**Poisson's ratio, density and elastic constant C44 for a set of crystals that contain sodium**

Table contents: Poisson's ratio, density and elastic constant C44 of 9 crystals that contain sodium, from MACE-MPA-0+D3(BJ) calculations performed with MACE 0.3.16.

| crystal | Poisson's ratio | density (g/cm³) | C44 (GPa) |
|---|---|---|---|
| Na3PS4 (I-43m) | 0.36 | 2.3 | 5.3 |
| NaAgCl2 (P4/mmm) | 0.35 | 3.9 | 9.5 |
| NaLaTe2 (R-3m) | 0.23 | 5.2 | 18.9 |
| Na2GaH4ClO4 (P4/nmm) | 0.30 | 2.5 | 19.6 |
| NaNbO3 (R-3) | 0.28 | 4.2 | 27.4 |
| NaTaO3 (R-3) | 0.27 | 6.5 | 31.2 |
| NaTaSO2 (P4/mmm) | 0.26 | 5.8 | 46.7 |
| NaBiO3 (R3c) | 0.30 | 6.9 | 50.9 |
| Na2TaNbO6 (P4/mmm) | 0.27 | 5.5 | 71.3 |

In most cases the elastic constant C44 is higher where the density is higher. Compared with Na2TaNbO6, NaTaO3 has a higher density (6.5 g/cm³ against 5.5 g/cm³), while its elastic constant C44 is lower (31.2 GPa against 71.3 GPa). Mean density: 5.9 g/cm³ for the 3 crystals that contain tantalum, 4.2 g/cm³ for the rest. NaBiO3 has the highest density in the table (6.9 g/cm³), and Na3PS4 has the lowest density (2.3 g/cm³).